# Crystals of three elements: formation energy and maximum atomic spin moment

The table below lists the formation energy and maximum atomic spin moment of 9 crystals of three elements, all calculated with PBE in VASP.

```
crystal	formation energy (eV/atom)	max. spin moment of an atom (μB)
VMnO4 (Pmn2_1)	-2.00	2.8
CaNiO2 (R-3m)	-1.76	1.5
Hf9Ni5Ge8 (Immm)	-0.67	0.0
Ti6GaPb (Pm-3)	-0.17	0.1
Al7Co4Cu3 (P3m1)	-0.09	1.1
Fe2Mo4B (Fd-3m)	-0.02	1.8
VGaIn2 (P4_2/mnm)	0.03	0.8
Mg4Cr2Ag3 (C2/m)	0.23	3.8
Rb4Ni7Sn2 (R-3m)	0.31	0.7
```

The formation energy does not follow the maximum atomic spin moment in any clear way in this set. The maximum atomic spin moment spans from 0.0 μB for Hf9Ni5Ge8 up to 3.8 μB for Mg4Cr2Ag3.